Listed below are 9 tellurium-doped crystals with their change in volume per atom and maximum gap near the Fermi level. All values were calculated with PBEsol, using the unnamed code.

\begin{tabular}{lrrrr}
\hline
crystal & crystal structure & defect & change in volume (\%) & max. gap near the Fermi level (eV) \\
\hline
WO3 & P4/ncc & Te-doped, cell of 32 atoms & -1.3 & 0.93 \\
Al2Ga4SbAs5 & Pm & Te-doped, cell of 48 atoms & 0.8 & 0.27 \\
CdS & wurtzite & Te-doped, cell of 48 atoms & 1.4 & 1.02 \\
AlGa2As3 & Imm2 & Te-doped, +0.75\% biaxial strain in the (001) plane, cell of 30 atoms & 1.5 & 0.79 \\
MgCdSi2As4 & I-4 & Te-doped, cell of 40 atoms & 2.0 & 0.99 \\
BeCd3S4 & P-43m & Te-doped, cell of 32 atoms & 2.3 & 1.37 \\
AlGaInAsP2 & Cm & Te-doped, cell of 36 atoms & 2.7 & 0.87 \\
AgCSN & C2/c & Te-doped, cell of 32 atoms & 3.3 & 2.11 \\
GeO2 & P3\_121 & Te-doped, cell of 27 atoms & 5.3 & 2.96 \\
\hline
\end{tabular}

Te-doped GeO2 has the largest change in volume per atom in the table, at 5.3 %, and Te-doped WO3 the smallest, at −1.3 %. As a rule, though with exceptions, a crystal with a larger change in volume per atom here also has a larger maximum gap near the Fermi level. Te-doped AlGaInAsP2 goes against this. Its change in volume per atom is larger than that of Te-doped CdS (2.7 % against 1.4 %), yet its maximum gap near the Fermi level is smaller (0.87 eV against 1.02 eV).